# Calculated densities of states near the Fermi level of crystals that contain tin

This table holds calculated densities of states near the Fermi level for 10 crystals that contain tin. I ran the calculations in FLEUR at the WC level. Before the calculations, the crystal structures had been relaxed with PBEsol. The column with the mean atomic mass is taken from the formula, not from the calculations. Whether all of these crystals can actually be made is not settled by calculations like these, and some exist only on paper.

| crystal | structure | DOS within 0.2 eV of the Fermi level (states/eV per atom) | mean atomic mass (u) |
|---|---|---|---|
| TiSnC2 | R-3m | 0.2 | 47.6 |
| ZrNi4Sn | F-43m | 0.9 | 74.1 |
| Ni3Cu3Sn2 | P-6m2 | 0.5 | 75.5 |
| SnPbSO2 | I4mm | 0.3 | 78.0 |
| CoNi3Sn4 | P2/m | 0.6 | 88.7 |
| SnPbTeO2 | I4mm | 0.3 | 97.1 |
| InCuSn | P4mm | 0.4 | 99.0 |
| Ag3Sn | Fm-3m | 0.2 | 110.6 |
| CuAuPd4Sn2 | Amm2 | 0.4 | 115.5 |
| PdSn4 | Ccce | 0.3 | 116.3 |

With a mean atomic mass of 74.1 u for ZrNi4Sn and 75.5 u for Ni3Cu3Sn2, the two are close in mean atomic mass. Their density of states near the Fermi level, however, is 0.9 states/eV per atom and 0.5 states/eV per atom. In these data the density of states near the Fermi level shows no clear dependence on the mean atomic mass. For the crystals that contain nickel, 3 in all, the density of states near the Fermi level averages 0.7 states/eV per atom, while the others average 0.3 states/eV per atom.